Calculated Debye temperature and Poisson's ratio for crystals that contain arsenic

SevenNet 0.13.0 was used to calculate the Debye temperature and Poisson's ratio of 7 crystals that contain arsenic with SevenNet-l3i5, and the results were entered in the table.

```
crystal      structure  elastic Debye temperature (K)  Poisson's ratio
BaCuIrAs2        I-4m2                            191           0.3573
CdSiSbAs    I2_12_12_1                            192           0.3500
AlInBiAs           R3m                            171           0.3397
Hf3As2            C2/m                            254           0.3347
RbSrFe4As4        C2/m                            254           0.3207
La2AsO2         I4/mmm                            256           0.2813
Li2BiAsF12         P-1                            248           0.1825
```

No crystal in the table exceeded La2AsO2 in Debye temperature, which came to 256 K, and none fell below AlInBiAs, at 171 K. Crystals with a higher Poisson's ratio tended to have a lower Debye temperature. Not every crystal followed this tendency. Hf3As2, with a Poisson's ratio of 0.3347, had a higher Poisson's ratio than Li2BiAsF12 (0.1825), yet its Debye temperature of 254 K was higher than the 248 K of Li2BiAsF12. AlInBiAs and Hf3As2 had nearly the same Poisson's ratio, 0.3397 and 0.3347, but clearly different values of Debye temperature, 171 K and 254 K.